### Computed mean nearest-neighbour distance and band gap of some crystals that contain sulfur

The table below lists the mean nearest-neighbour distance and band gap of 7 crystals that contain sulfur, as calculated with PBEsol in VASP. It is worth remembering that PBEsol tends to give band gaps smaller than those found by measurement.

```
crystal	structure	mean nearest-neighbour distance (Å)	band gap (eV)
Cd2Sn2Te3S	Pmmm	2.93	0.0
GaIn2S3	P-3m1	2.71	0.0
YGeSbS4	I-4m2	2.68	0.0
Cd5TeSe3S	Pm	2.62	0.2
ZnHg3Te2SeS	Cm	2.57	0.0
CdCu2GeS4	I-42m	2.29	0.4
Rb2PbSeSO6	R-3m	1.96	3.1
```

- The mean nearest-neighbour distance ranges from 1.96 Å for Rb2PbSeSO6 to 2.93 Å for Cd2Sn2Te3S.
- Crystals with a larger band gap mostly have a smaller mean nearest-neighbour distance.
- Not every pair fits, however. For Cd5TeSe3S and ZnHg3Te2SeS the band gap is 0.2 eV and 0.0 eV, and the mean nearest-neighbour distance is 2.62 Å and 2.57 Å, so the larger band gap here goes with the larger mean nearest-neighbour distance.